# Net spin moments per atom computed for crystals of space group C2/m

The table below lists the net spin moments per atom of 11 crystals of space group C2/m, calculated with PBE in GPAW. Before the calculations, each structure was relaxed using PBEsol. The mean atomic mass follows from the formula alone and is not computed.

\begin{tabular}{lrr}
\hline
crystal & mean atomic mass (u) & net moment per atom (μB) \\
\hline
Mn3Se2S & 59.14 & 0.000 \\
LiCrS2 & 30.76 & 0.000 \\
MnPd & 80.68 & 0.000 \\
MnCuB8 & 20.50 & 0.049 \\
Sr2NbRuO6 & 46.52 & 0.099 \\
WMoO5 & 51.40 & 0.132 \\
BaMoP2O8 & 35.27 & 0.167 \\
TaFeSi2Pb2 & 117.89 & 0.356 \\
TaMnSi2Pb2 & 117.74 & 0.556 \\
CaZrMn4Si4 & 46.34 & 0.688 \\
Mn3Hg2O8 & 53.38 & 0.692 \\
\hline
\end{tabular}

- The mean atomic mass hardly separates Sr2NbRuO6 (46.52 u) from CaZrMn4Si4 (46.34 u). The net spin moment per atom does: 0.099 μB against 0.688 μB.
- Plotting the net spin moment per atom against the mean atomic mass for these entries gives no recognizable trend.
- For the 3 entries that contain silicon, the net spin moment per atom averages 0.533 μB. For all other entries it averages 0.142 μB.

Calculations of this kind do not show whether all of these crystals can be made. Some of them exist only on paper.